Listed below are 9 films with (11-20) faces and their band gap, electron affinity and ionisation energy, each computed in GPAW with PBEsol+D3. The crystal structures used here had previously been relaxed with PBE.

\begin{tabular}{lrrrrr}
\hline
crystal & crystal structure & film & band gap (eV) & electron affinity (eV) & ionisation energy (eV) \\
\hline
LiAlO2(11-20) & R-3m & 12.7 Å & 3.61 & 2.28 & 5.9 \\
MgZnCdTe3(11-20) & P3m1 & 9.1 Å & 1.76 & 3.74 & 5.5 \\
AlGaInAs3(11-20) & P3m1 & 6.2 Å & 0.41 & 4.76 & 5.2 \\
In2AsP(11-20) & R3m & 10.7 Å & 0.75 & 4.28 & 5.0 \\
GaInAs2(11-20) & R3m & 6.3 Å & 0.41 & 4.62 & 5.0 \\
Ga2AsN(11-20) & R3m & 5.4 Å & 0.31 & 4.60 & 4.9 \\
MgSiN2(11-20) & P3m1 & 9.3 Å & 1.71 & 3.06 & 4.8 \\
GaInSbAs(11-20) & R3m & 6.6 Å & 0.22 & 4.52 & 4.7 \\
Ca2HN(11-20) & P-3m1 & 5.3 Å & 0.80 & 1.82 & 2.6 \\
\hline
\end{tabular}

In general, the band gap is smaller where the electron affinity is larger. Compare AlGaInAs3(11-20) and GaInSbAs(11-20): the electron affinity is larger for AlGaInAs3(11-20) (4.76 eV against 4.52 eV), whereas the band gap of AlGaInAs3(11-20) is larger (0.41 eV against 0.22 eV). This does not follow the tendency.